Computed minimum direct gaps for a set of crystals with the wurtzite structure

Calculated values of minimum direct gaps are reported here for 15 crystals with the wurtzite structure. They were obtained with FLEUR at the WC level. Prior to these calculations, the geometries were optimised with PBE. The mean atomic mass requires no calculation, being determined by the composition of each crystal.

```
crystal	minimum direct gap (eV)	mean atomic mass (u)
GaN	1.64	41.9
ZnS	1.91	48.7
GaP	1.17	50.3
SiGe	0.31	50.4
AlAs	1.62	51.0
ZnSe	1.04	72.2
AlSb	0.89	74.4
MgS	3.21	28.2
ZnO	0.64	40.7
LiCl	5.77	21.2
AlN	3.98	20.5
BP	2.72	20.9
MgTe	2.25	76.0
MgO	3.30	20.2
BN	8.16	12.4
```

On the whole, the mean atomic mass tends to be lower where the minimum direct gap is larger. The trend does not hold for MgTe and ZnO. The minimum direct gap is larger for MgTe (2.25 eV) than for ZnO (0.64 eV), but the mean atomic mass of MgTe, 76.0 u, is higher than the 40.7 u of ZnO. Across the table, the minimum direct gap is largest for BN (8.16 eV) and smallest for SiGe (0.31 eV).